**Calculated minimum direct gap and mean nearest-neighbour distance of crystals of four elements**

For 14 crystals of four elements, I ran PBEsol calculations in VASP and collected the minimum direct gap and mean nearest-neighbour distance in the table below.

| crystal | structure | minimum direct gap (eV) | mean nearest-neighbour distance (Å) |
|---|---|---|---|
| LiH2IO | Cmcm | 3.7 | 1.515 |
| Li2TiSiO5 | P4/nmm | 3.7 | 1.745 |
| ZrHfTi2O8 | I-4m2 | 3.5 | 1.848 |
| Sc2ZnSiO6 | P2_1/c | 4.3 | 1.871 |
| BaW2PbO8 | I-4 | 3.8 | 1.941 |
| KScTi2O6 | Amm2 | 3.0 | 1.962 |
| B4SbAsP2 | Cm | 0.9 | 2.000 |
| BaFe2SnO6 | R3 | 0.4 | 2.016 |
| CsLaAu4O8 | I-4 | 1.5 | 2.100 |
| ZnWPb2O6 | Fm-3m | 2.7 | 2.117 |
| Sr2AgAuO4 | C2/m | 1.5 | 2.158 |
| AlGa2As2P | Pm | 1.1 | 2.400 |
| Mg4HfTiSe8 | P222_1 | 0.6 | 2.560 |
| KNaAl2Te4 | I422 | 1.5 | 2.844 |

- The mean nearest-neighbour distance and the minimum direct gap tend to move in opposite directions in this table.
- KNaAl2Te4 and BaFe2SnO6 go against this: the mean nearest-neighbour distance of KNaAl2Te4 is larger (2.844 Å against 2.016 Å), yet its minimum direct gap is larger (1.5 eV against 0.4 eV).
- ZnWPb2O6 and B4SbAsP2 are another exception: ZnWPb2O6 has the larger mean nearest-neighbour distance (2.117 Å against 2.000 Å), yet its minimum direct gap is larger, at 2.7 eV compared with 0.9 eV for B4SbAsP2.
- The extremes of the mean nearest-neighbour distance are KNaAl2Te4 at 2.844 Å and LiH2IO at 1.515 Å.
- Compare KScTi2O6 and B4SbAsP2: almost equal in mean nearest-neighbour distance (1.962 Å vs. 2.000 Å), yet the minimum direct gap differs clearly (3.0 eV vs. 0.9 eV).